# Band gap, electron affinity and ionisation energy of films that contain scandium

The band gap, electron affinity and ionisation energy of 8 films that contain scandium are listed in the table below. All values were calculated at the HSE03 level with VASP. Prior to these calculations, all structures were relaxed at the r2SCAN level.

| crystal | crystal structure | film | band gap (eV) | electron affinity (eV) | ionisation energy (eV) |
|---|---|---|---|---|---|
| ScOF(010) | P2_1/c | 5.1 Å | 3.30 | 1.253 | 4.55 |
| Sc5InN6(100) | C2/m | 9.6 Å | 1.38 | 2.415 | 3.79 |
| ScCuTe2(11-20) | P3m1 | 8.5 Å | 1.60 | 3.702 | 5.30 |
| Sc3InN4(100) | I4/mmm | 11.3 Å | 2.09 | 2.301 | 4.39 |
| ScGaN2(11-20) | P3m1 | 5.0 Å | 2.30 | 2.567 | 4.87 |
| YScN2(010) | C2/m | 5.0 Å | 0.41 | 2.575 | 2.98 |
| Sc3AlN4(010) | C2/m | 7.7 Å | 1.45 | 2.393 | 3.84 |
| Sc4AlN5(010) | Immm | 4.4 Å | 1.69 | 2.260 | 3.95 |

Crystals with a higher ionisation energy tend to have a larger band gap as well. Contrary to this tendency, ScCuTe2(11-20) has a higher ionisation energy than ScOF(010) (5.30 eV against 4.55 eV), while its band gap is smaller (1.60 eV against 3.30 eV). The band gap ranges from 0.41 eV for YScN2(010) to 3.30 eV for ScOF(010).